# Crystals of space group Cm compared by formation energy and volume per atom

This table covers 9 crystals of space group Cm and gives formation energy and volume per atom for each. The values come from PBEsol calculations run in VASP.

```
crystal          formation energy (eV/atom)  volume per atom (Å³)
HfSi2GeSn2N8                         -0.487                11.022
YSc4AlGaN7                           -1.594                11.110
ZrTi2GeO8                            -2.862                11.901
Cu4Hg2GePbSe2S6                      -0.249                21.365
Ga6SbAs3P2                           -0.284                22.650
Ga2SbP                               -0.181                24.042
AlGa2InAs4                           -0.288                24.070
Be3CdTe4                             -0.287                24.942
Al5In3Bi2Sb4P2                       -0.062                29.234
```

At the top for volume per atom stands Al5In3Bi2Sb4P2, with 29.234 Å³. At the bottom stands HfSi2GeSn2N8, with 11.022 Å³. Crystals with a higher formation energy tend to have a larger volume per atom. Exceptions exist. Take Cu4Hg2GePbSe2S6: its formation energy, -0.249 eV/atom, is higher than that of AlGa2InAs4, -0.288 eV/atom. Yet its volume per atom, 21.365 Å³, is smaller than that of AlGa2InAs4, 24.070 Å³. The 3 crystals that contain germanium have a mean volume per atom of 14.763 Å³. The others average 22.675 Å³.